## Table of band gaps for crystals that contain oxygen

What follows is a table of band gaps for 13 crystals that contain oxygen, computed with VASP at the AM05 level. The geometries come from an earlier relaxation with PBE and were kept as they were for the present calculations. The column with the mean atomic mass is taken from the formula of each crystal rather than from the calculations.

```
crystal    structure  band gap (eV)  mean atomic mass (u)
Ba3WO6         Fm-3m            2.5                  69.2
Pb2SO5          C2/m            3.2                  65.8
LaCuSO         P-6m2            0.2                  62.6
WO3           P4/nmm            0.5                  58.0
Sr2HfTiO6      Fm-3m            2.4                  49.8
TaAlO4        I4_1md            2.5                  45.3
TiSn3O8         C222            2.4                  44.3
Na6CuAuO4       Cmmm            1.5                  38.5
Cu4SiSnO8       P2/m            0.0                  37.8
Ti3SnO8         C222            2.3                  32.5
MgGeO3           R-3            3.7                  29.0
AlGaO3            Cm            2.9                  28.9
MgCuO3           R-3            0.0                  27.2
```

Averaged over the 4 crystals that contain copper, the band gap is 0.4 eV. For the remaining crystals the mean is 2.5 eV. No clear trend connects the band gap with the mean atomic mass here.